**Computed values of band gaps for crystals that contain iodine**

The table below lists the band gaps of 14 crystals that contain iodine, as calculated with PBEsol in the unnamed plane-wave code. The column for mean atomic mass follows from the formula of each crystal and does not depend on the calculations.

| crystal | structure | mean atomic mass (u) | band gap (eV) |
|---|---|---|---|
| PbI2 | 2H-MoS2 type | 153.7 | 1.4 |
| CsI | rock salt | 129.9 | 3.9 |
| NaIO3 | Pnma | 39.6 | 3.6 |
| CsI | CsCl type | 129.9 | 3.9 |
| Cs2IBr | R-3m | 118.2 | 3.9 |
| NaI | CsCl type | 74.9 | 2.3 |
| LaI3 | Cmcm | 129.9 | 1.8 |
| NaCdI3 | cubic perovskite | 103.2 | 0.0 |
| TlO3I | R3m | 75.9 | 2.3 |
| CuI | P4/nmm | 95.2 | 1.5 |
| MgI2 | R3m | 92.7 | 2.7 |
| PbI2 | R-3m | 153.7 | 2.2 |
| AuI | P4_2/ncm | 161.9 | 1.2 |
| K3OI | Pm-3m | 52.0 | 1.1 |

The band gap and the mean atomic mass show no evident connection across these crystals. For the 3 crystals that contain caesium, the band gap averages 3.9 eV. The other crystals have a mean value of 1.8 eV.